### Table of films that contain vanadium with their density of states near the Fermi level and work function

The table lists the density of states near the Fermi level and work function of 11 films that contain vanadium, calculated with PBEsol in VASP. Before these calculations, the crystal structures were relaxed with PBE.

| crystal | crystal structure | film | DOS within 0.2 eV of the Fermi level (states/eV per atom) | work function (eV) |
|---|---|---|---|---|
| V2SO3(100) | – | 9 Å, S at the surface | 0.404 | 5.89 |
| VW2Si2Ge(110) | – | 9 Å, V at the surface | 0.816 | 4.95 |
| VO2(001) | rutile | 5.7 Å | 0.511 | 4.93 |
| Ta3V2WC6(11-20) | – | 9 Å, W at the surface | 0.449 | 4.58 |
| Ta3V2MoC6(11-20) | – | 9 Å, Mo at the surface | 0.469 | 4.44 |
| VSiGe(110) | F222 | 8.2 Å | 0.829 | 4.39 |
| VC(001) | rock salt | 16.6 Å | 0.567 | 4.36 |
| Ti2V3Fe5(110) | – | 10 Å, Ti at the surface | 0.950 | 4.30 |
| TaVC2(11-20) | R-3m | 9.2 Å | 0.487 | 4.23 |
| NbVN2(11-20) | P3m1 | 9.3 Å | 0.755 | 3.91 |
| Sr2VO4(001) | I4/mmm | 6.4 Å | 0.410 | 1.90 |

The data give no clear link between the density of states near the Fermi level and the work function. A similar work function, 4.95 eV for VW2Si2Ge(110) and 4.93 eV for VO2(001), does not bring a similar density of states near the Fermi level. The values are 0.816 states/eV per atom and 0.511 states/eV per atom. The work function ranges from 1.90 eV for Sr2VO4(001) to 5.89 eV for V2SO3(100).